Effective electron mass, mean nearest-neighbour distance and effective hole mass of crystals that contain indium

This table gives effective electron mass, mean nearest-neighbour distance and effective hole mass for 11 crystals that contain indium, all values calculated with r2SCAN in the unnamed code.

```
crystal,structure,electron mass (mₑ),mean nearest-neighbour distance (Å),hole mass (mₑ)
AlInAg2Te4,I-4,0.110,2.70,0.3
Al3GaInSb5,R3m,0.070,2.68,0.1
GaInAs2,Pmn2_1,0.025,2.49,0.1
AlGaInP3,P3m1,0.153,2.39,0.3
Sc5InN6,C2/m,0.310,2.23,0.4
Al2GaInN4,P-6m2,0.191,1.99,0.6
Al2GaIn3N6,P31m,0.151,1.96,0.4
AlInO3,P6_3/mmc,0.293,1.94,1.5
In3BN4,P3m1,0.069,1.93,0.2
Sc3Al3Ga3In2BN12,P3,0.265,1.90,0.8
Al3In2BN6,P3m1,0.265,1.86,0.7
```

GaInAs2 has the smallest effective electron mass (0.025 mₑ), and Sc5InN6 the largest (0.310 mₑ). Crystals with a larger effective hole mass generally have a larger effective electron mass. Although the effective hole mass of Sc3Al3Ga3In2BN12 is larger than that of Sc5InN6 (0.8 mₑ against 0.4 mₑ), its effective electron mass is smaller (0.265 mₑ against 0.310 mₑ).